**Crystals of three elements: longitudinal speed of sound, Poisson's ratio, Debye temperature and formation energy**

The table below lists the longitudinal speed of sound, Poisson's ratio, Debye temperature and formation energy of 14 crystals of three elements. All values were calculated with PET-MAD-S 1.6 in UPET 0.3.1.

| crystal | longitudinal speed of sound (km/s) | Poisson's ratio | elastic Debye temperature (K) | formation energy (eV/atom) |
|---|---|---|---|---|
| ZrMoN2 (Pnnm) | 7.809 | 0.268 | 650.8 | -1.09 |
| WMo2C3 (R32) | 6.909 | 0.242 | 608.8 | -0.19 |
| Ga2InN3 (Immm) | 6.976 | 0.276 | 587.8 | -0.05 |
| BaSrSi12 (Amm2) | 6.277 | 0.224 | 457.7 | -0.09 |
| PtRhRu2 (P4mm) | 5.475 | 0.270 | 422.4 | 0.01 |
| LiPbH3 (cubic perovskite) | 3.635 | 0.227 | 324.4 | 0.19 |
| Na9SbP2 (Immm) | 4.380 | 0.240 | 299.9 | -0.46 |
| Ga5In2As7 (Cm) | 4.463 | 0.250 | 293.9 | -0.41 |
| MgSn2P2 (R-3m) | 4.139 | 0.221 | 288.8 | -0.27 |
| Cu3SbS4 (Amm2) | 4.547 | 0.362 | 266.8 | -0.26 |
| HfZnF6 (R-3) | 2.853 | 0.017 | 266.0 | -3.53 |
| ZnPbS2 (R-3m) | 3.964 | 0.363 | 223.5 | -0.65 |
| ZnSnSb2 (I-42d) | 3.688 | 0.270 | 217.4 | -0.12 |
| CsKF2 (P4/mmm) | 3.319 | 0.307 | 203.2 | -2.86 |

The Debye temperature and the longitudinal speed of sound tend to increase together. The tendency does not hold for LiPbH3 and Cu3SbS4: LiPbH3 has the higher Debye temperature, 324.4 K against 266.8 K, but a lower longitudinal speed of sound, 3.635 km/s against 4.547 km/s. A mean longitudinal speed of sound of 3.502 km/s is found for the 3 crystals that contain zinc. The rest of the table gives a mean of 5.266 km/s.